Summary of band gaps for crystals that contain bismuth

For 15 crystals that contain bismuth, the band gaps were calculated with HSE06, using PySCF, and are summarised in the table. The geometries were taken from an earlier relaxation with PBEsol. The mean atomic mass follows directly from the formula of each crystal and is not a calculated result.

```
crystal            band gap (eV)  mean atomic mass (u)
Li3Bi (Fm-3m)               0.75                 57.45
Ag2BiAsS4 (C2/m)            0.49                 78.49
K3Bi (Fm-3m)                0.82                 81.57
Ag2BiSbS4 (C2/m)            0.54                 84.34
Tl2BiSbS4 (C2/m)            0.41                108.47
Al2In2Bi3P (Pmm2)           0.00                117.69
TlBiS2 (R-3m)               0.67                119.37
KCdBi (P4/nmm)              0.00                120.16
BiSbTe2Se2 (Cm)             0.85                123.98
BiSbTe2Se2 (C2/m)           0.85                123.98
CsBiSe2 (R-3m)              1.58                124.96
Al2InBi3 (I-4m2)            0.00                132.62
BaAgBi (P6_3/mmc)           0.00                151.39
Cs3Bi (Fm-3m)               0.93                151.93
BaAuBi (P6_3/mmc)           0.00                181.09
```

No consistent tendency linking the band gap to the mean atomic mass is observed in the table. Among the 3 crystals that contain selenium, the band gap averages 1.09 eV, against 0.38 eV among the others.